For 6 crystals of space group Pm, the table shows minimum direct gap, volume per atom and effective hole mass. These are results of rev-vdW-DF2 calculations run in CP2K 2026.2.

\begin{tabular}{lrrr}
\hline
crystal & minimum direct gap (eV) & volume per atom (Å³) & hole mass (mₑ) \\
\hline
WMoS4 & 1.614 & 18.2 & 0.7 \\
WSeS & 1.171 & 19.6 & 0.8 \\
Mo4TeSe3S4 & 1.099 & 20.3 & 1.0 \\
Sn2Se3S & 0.636 & 26.0 & 0.6 \\
Ge3SnTe2Se2 & 0.580 & 28.2 & 0.2 \\
Ge3SnTeSe3 & 0.567 & 27.2 & 0.4 \\
\hline
\end{tabular}

The volume per atom ranges from 18.2 Å³ for WMoS4 to 28.2 Å³ for Ge3SnTe2Se2. A larger volume per atom tends to go with a smaller minimum direct gap, though not in every case. Ge3SnTe2Se2 and Ge3SnTeSe3 are an exception. The volume per atom of Ge3SnTe2Se2, 28.2 Å³, exceeds that of Ge3SnTeSe3, 27.2 Å³, yet the minimum direct gap of Ge3SnTe2Se2 is larger: 0.580 eV against 0.567 eV. The 3 crystals that contain tin have a mean volume per atom of 27.1 Å³. The others average 19.4 Å³.